## Computed band gap and effective hole mass for crystals that contain iodine

For 6 crystals that contain iodine, the table gives the band gap and effective hole mass as obtained from LDA calculations carried out with SIESTA 5.4.2. The atomic positions and cell shapes had already been relaxed with PBE before the present calculations. Unlike the other columns, the mean atomic mass needs no calculation. It is fixed by the formula alone.

| crystal | band gap (eV) | mean atomic mass (u) | hole mass (mₑ) |
|---|---|---|---|
| Rb2CdSnI6 (P4/m) | 0.950 | 116.35 | 0.32 |
| Cs2GePbI6 (P4/mmm) | 0.824 | 130.71 | 0.11 |
| Cs2CdSnI6 (P4/m) | 0.697 | 125.83 | 0.32 |
| CsRbCdSnI6 (P2/m) | 0.832 | 121.09 | 0.33 |
| CsRbCdSnI6 (Pm) | 0.842 | 121.09 | 0.32 |
| Ca4AsPI2 (C2/m) | 1.613 | 65.00 | 0.62 |

As a rule, though not always, a crystal with a higher mean atomic mass has a smaller effective hole mass. The trend does not hold for CsRbCdSnI6 (P2/m) and Rb2CdSnI6. With 121.09 u, CsRbCdSnI6 (P2/m) has the higher mean atomic mass (against 116.35 u for Rb2CdSnI6), but its effective hole mass is larger: 0.33 mₑ against 0.32 mₑ. The effective hole mass ranges from 0.11 mₑ for Cs2GePbI6 to 0.62 mₑ for Ca4AsPI2.